Using VASP with PBE, the mean nearest-neighbour distance and density were calculated for 12 crystals of four elements, and the table below presents them side by side.

| crystal | mean nearest-neighbour distance (Å) | density (g/cm³) |
|---|---|---|
| Sc2GaInN4 (Pmmm) | 2.21 | 5.9 |
| YNbV5Sn6 (Cmm2) | 2.82 | 7.6 |
| Al2GaAsP2 (Cm) | 2.40 | 3.3 |
| CrFeNi3Pt3 (P-4m2) | 2.60 | 13.7 |
| Ga5Sb2PN2 (Cm) | 2.19 | 5.5 |
| TaBi2SbO8 (Immm) | 2.05 | 8.0 |
| ScAlIn2O6 (R3) | 2.01 | 5.7 |
| GeSb2Te2Se2 (Imm2) | 2.73 | 5.7 |
| SrZr2PbO6 (Amm2) | 2.14 | 6.4 |
| Ti2InCN2 (Cm) | 2.13 | 6.3 |
| Ti8Al2C3N3 (P-3m1) | 2.19 | 4.6 |
| Zn2GaInO5 (P6_3/mmc) | 2.00 | 5.9 |

CrFeNi3Pt3 stands out with a density of 13.7 g/cm³, the highest in the table, while the density of Al2GaAsP2, at 3.3 g/cm³, is the lowest. No clear trend emerges when the mean nearest-neighbour distance is set against the density for the crystals listed here. Among the crystals in the table, 3 contain aluminium. Their mean density is 4.5 g/cm³, whereas the mean for the others is 7.2 g/cm³.

These calculations cannot tell us whether each of the crystals can be made, and some of them have so far existed only on paper.